A table of crystals that contain oxygen and their density and static permittivity

This table covers 14 crystals that contain oxygen. Its columns show the density and static permittivity. Each value is the result of a calculation with PBE+D3(BJ), done in VASP 6.6.1.

| crystal | structure | density (g/cm³) | static relative permittivity |
|---|---|---|---|
| H2O | I4_1/amd | 1.6 | 4.5 |
| LiPO3 | R3m | 1.9 | 4.1 |
| CrO3 | Ama2 | 2.8 | 6.6 |
| AlHO2 | Pnma | 3.4 | 8.7 |
| ZrTe2O8 | P-3m1 | 4.2 | 14.4 |
| LiIO4 | I4_1/a | 4.4 | 12.1 |
| AlGaO3 | R3m | 4.6 | 10.8 |
| CdH2O2 | P-3m1 | 4.9 | 7.9 |
| CdMoTeO6 | P-42_1m | 5.6 | 23.3 |
| ZnSn3O4 | Amm2 | 5.8 | 16.1 |
| ZnSn3O4 | Pmm2 | 5.8 | 16.5 |
| ZnSn3O4 | I4mm | 5.9 | 16.5 |
| ZnSn5O6 | Pmm2 | 6.0 | 17.8 |
| SnO2 | P6_3mc | 6.3 | 9.0 |

The density and the static permittivity tend to rise together. Where the density is higher, the static permittivity is usually higher too. Not every crystal fits. SnO2 has a higher density than CdMoTeO6, 6.3 g/cm³ against 5.6 g/cm³. Yet its static permittivity is lower, 9.0 against 23.3. The 4 crystals that contain zinc have a mean static permittivity of 16.7. The others average 10.1.